The table below lists 8 films that contain silicon with their ionisation energy, electron affinity, surface energy relative to the bulk and H2 and minimum direct gap. All values were calculated with LDA in CP2K.

```
crystal        crystal structure              film  ionisation energy (eV)  electron affinity (eV)  surface energy against bulk and H2 (J/m²)  minimum direct gap (eV)
Si2Ge3Sn(010)               Imm2  18.0 Å, H-capped                     4.0                   3.472                                       0.09                    0.504
SiGe(110)            zinc blende  15.7 Å, H-capped                     4.2                   3.420                                       0.06                    0.823
Si3Sn(100)                  Pmma   6.0 Å, H-capped                     4.6                   3.670                                      −0.01                    0.968
Si3Ge(100)                  Fmm2   9.7 Å, H-capped                     4.5                   3.523                                       0.06                    1.068
SiGe2Sn(110)               I-42d   8.4 Å, H-capped                     4.4                   3.199                                       0.17                    1.178
SiGe5(100)                 I-4m2   6.0 Å, H-capped                     4.3                   2.813                                       0.14                    1.492
SiGe4(100)                  C2/m   5.7 Å, H-capped                     4.8                   3.077                                       0.16                    1.783
SiC(10-10)              wurtzite   8.0 Å, H-capped                     4.9                   2.027                                      −0.27                    3.222
```

Among these crystals, SiC(10-10) has the largest minimum direct gap (3.222 eV) and Si2Ge3Sn(010) the smallest (0.504 eV). If you compare pairs of crystals, the one with the larger electron affinity mostly has the smaller minimum direct gap. Not every pair follows this. For Si3Sn(100) the electron affinity is 3.670 eV and the minimum direct gap is 0.968 eV. For Si2Ge3Sn(010) they are 3.472 eV and 0.504 eV. So the larger electron affinity here comes with the larger minimum direct gap. Si3Ge(100) is also an exception when compared with SiGe(110). Its electron affinity is larger, 3.523 eV compared with 3.420 eV, while its minimum direct gap is larger, 1.068 eV compared with 0.823 eV. Taking only the 3 crystals that contain tin, the mean minimum direct gap comes to 0.883 eV. The rest of the table gives 1.678 eV.